**Table of minimum direct gaps for crystals that contain oxygen**

Calculations with r2SCAN in GPAW 26.7.0 were carried out for 15 crystals that contain oxygen, and the resulting minimum direct gaps are collected in the table. Unlike the other columns, the mean atomic mass is taken from the formula rather than from the calculations.

| crystal | mean atomic mass (u) | minimum direct gap (eV) |
|---|---|---|
| ScTi2CuO6 (I-42m) | 30.0 | 0.9 |
| Hf2NbIrO8 (Cmm2) | 64.2 | 1.1 |
| Zn2SnO4 (Imma) | 44.8 | 1.6 |
| WO3 (P6/mmm) | 58.0 | 1.7 |
| Bi2TeO6 (Cmce) | 71.3 | 2.0 |
| TaVO5 (P2_1/m) | 44.6 | 2.1 |
| MgGe2TeO6 (Fm-3m) | 39.3 | 2.5 |
| MgZn2O3 (P-3m1) | 33.8 | 2.6 |
| NaTi2BiO6 (P4/mmm) | 42.4 | 2.8 |
| HfSiGe2O8 (C2/m) | 40.0 | 3.1 |
| SrSn2PbO6 (P4/mmm) | 62.8 | 3.1 |
| LuTaO4 (Cmmm) | 70.0 | 3.2 |
| SrHf2SnO6 (P4/mmm) | 65.9 | 3.5 |
| ScAl2InO6 (R3) | 31.0 | 4.2 |
| CaHf2O5 (Cmcm) | 59.6 | 5.4 |

No clear relation between mean atomic mass and minimum direct gap is seen in this table. Of all entries, CaHf2O5 has the largest minimum direct gap, at 5.4 eV, while ScTi2CuO6 has the smallest minimum direct gap, at 0.9 eV.